**Volume per atom, formation energy and shear modulus across crystals of space group I-4m2**

This table covers 11 crystals of space group I-4m2. Their volume per atom, formation energy and shear modulus were calculated in CP2K at the LDA level. The mean atomic mass is not a calculated result but follows from the formula.

```
crystal     volume per atom (Å³)  formation energy (eV/atom)  shear modulus (GPa)  mean atomic mass (u)
Si4GeSn                     21.9                      0.0848                 55.4                 50.61
GaIn2Bi2P                   30.4                     −0.0186                 22.7                124.72
GaIn2Sb3                    31.7                     −0.1121                 24.8                110.77
Hg5TeSe4                    29.3                     −0.1822                 14.3                144.64
In2CuBiSe2                  27.6                     −0.2041                 17.4                110.02
GaIn2As2P                   24.9                     −0.2396                 34.6                 80.03
Ga3SbAs2                    24.0                     −0.2419                 40.2                 80.13
Hg5Se2S3                    26.1                     −0.2421                 15.3                125.71
Ga2CuPS2                    18.5                     −0.6158                 44.4                 49.68
Cd3SeS2                     25.4                     −0.6178                 17.6                 80.05
Y2VAsO8                     12.7                     −2.9688                 55.9                 35.97
```

Across the table, shear modulus and mean atomic mass mostly move in opposite directions, a higher shear modulus usually meaning a lower mean atomic mass. GaIn2Bi2P runs against this trend: its shear modulus is higher than that of In2CuBiSe2 (22.7 GPa against 17.4 GPa), yet its mean atomic mass, at 124.72 u, is higher than the 110.02 u of In2CuBiSe2. A further case is GaIn2Sb3 against Cd3SeS2. With 24.8 GPa, GaIn2Sb3 has the higher shear modulus (against 17.6 GPa), but its mean atomic mass is higher, at 110.77 u compared with 80.05 u. Mean shear modulus: 16.1 GPa for the 4 crystals that contain selenium, 39.7 GPa for the others. The highest shear modulus in the table belongs to Y2VAsO8 (55.9 GPa), the lowest to Hg5TeSe4 (14.3 GPa).

Densities from LDA are usually slightly too high, since its volumes are slightly smaller than measured.